Formation energy and volume per atom across crystals of space group Cm, calculated values

For 14 crystals of space group Cm I calculated the formation energy and volume per atom with r2SCAN+D3(BJ) in VASP 6.6.1. The results are in the table that follows.

| crystal | formation energy (eV/atom) | volume per atom (Å³) |
|---|---|---|
| GaAlN2 | −1.226 | 10.8 |
| VWS4 | −1.012 | 17.4 |
| TaWMo2S8 | −1.087 | 18.1 |
| W4Se5S3 | −0.748 | 19.6 |
| Re4Se5S3 | −0.329 | 19.7 |
| TaMoSe4 | −0.830 | 21.1 |
| NbWTe2S2 | −0.675 | 21.9 |
| HfSeS | −1.727 | 23.8 |
| BiSb3S8 | −0.348 | 23.8 |
| InBiS3 | −0.537 | 24.4 |
| Hf2Sn2Se5S3 | −1.082 | 24.8 |
| Al5In3Se8 | −0.765 | 26.5 |
| Zr4Te5S3 | −1.341 | 28.3 |
| Sb2Te2Se | −0.174 | 31.0 |

The volume per atom ranges from 10.8 Å³ for GaAlN2 to 31.0 Å³ for Sb2Te2Se. Within this table, the volume per atom does not follow the formation energy in either direction.